### Table: density of states near the Fermi level and work function for films with (110) faces that contain carbon

For 7 films with (110) faces that contain carbon I calculated the density of states near the Fermi level and work function with PBEsol, using Quantum ESPRESSO, and the following table sets out the results.

| crystal | crystal structure | film | DOS within 0.2 eV of the Fermi level (states/eV per atom) | work function (eV) |
|---|---|---|---|---|
| ZrHf2CN2(110) | I4mm | 6.8 Å | 0.220 | 2.704 |
| ZrTi2CN2(110) | I4mm | 8.7 Å | 0.267 | 2.931 |
| HfTa2C3(110) | I4/mmm | 6.7 Å | 0.217 | 3.341 |
| Nb6C5(110) | C2/m | 4.5 Å | 0.720 | 3.429 |
| HfTaC2(110) | P4/mmm | 11.3 Å | 0.312 | 3.519 |
| TaNbC2(110) | P4/mmm | 11.1 Å | 0.352 | 3.707 |
| TaC(110) | – | 9 Å, Ta at the surface | 0.366 | 4.090 |

If we sort the table by work function, ZrHf2CN2(110) comes at one end with 2.704 eV and TaC(110) at the other with 4.090 eV. On the whole, crystals with a higher density of states near the Fermi level also have a larger work function, though the rule is not strict. Not every pair fits. For Nb6C5(110) and TaNbC2(110) the density of states near the Fermi level is 0.720 states/eV per atom and 0.352 states/eV per atom, the work function 3.429 eV and 3.707 eV, so Nb6C5(110) has the smaller work function in spite of its higher density of states near the Fermi level.